# Electron affinity and minimum direct gap of films with (110) faces

The following table collects electron affinity and minimum direct gap for 9 films with (110) faces. These are calculated values, obtained with HSE06@PBE using GPAW 26.7.0. Before these calculations, the structures had been relaxed with another method, r2SCAN.

```
crystal	crystal structure	film	electron affinity (eV)	minimum direct gap (eV)
KCl(110)	rock salt	13.3 Å	1.2	5.6
GaAs(110)	zinc blende	6.1 Å	4.5	1.5
Zn3SO2(110)	Cmc2_1	5.1 Å	4.0	3.6
ZnSiP2(110)	I-42d	3.8 Å	4.0	2.3
Li2S(110)	antifluorite	22.1 Å	1.7	4.4
BaSe(110)	rock salt	6.9 Å	2.2	1.9
BeS(110)	zinc blende	15.5 Å	3.3	4.3
Sr2SeS(110)	P4/mmm	12.4 Å	1.8	3.4
CsTlICl(110)	P4mm	6.8 Å	1.4	4.1
```

The minimum direct gap ranges from 1.5 eV for GaAs(110) to 5.6 eV for KCl(110). There is a tendency in the table for the minimum direct gap to be smaller where the electron affinity is larger. The tendency is not without exceptions. Compare Zn3SO2(110) with BaSe(110): the electron affinity of Zn3SO2(110), 4.0 eV, is larger than the 2.2 eV of BaSe(110), and yet the minimum direct gap of Zn3SO2(110), 3.6 eV, is larger than that of BaSe(110), 1.9 eV.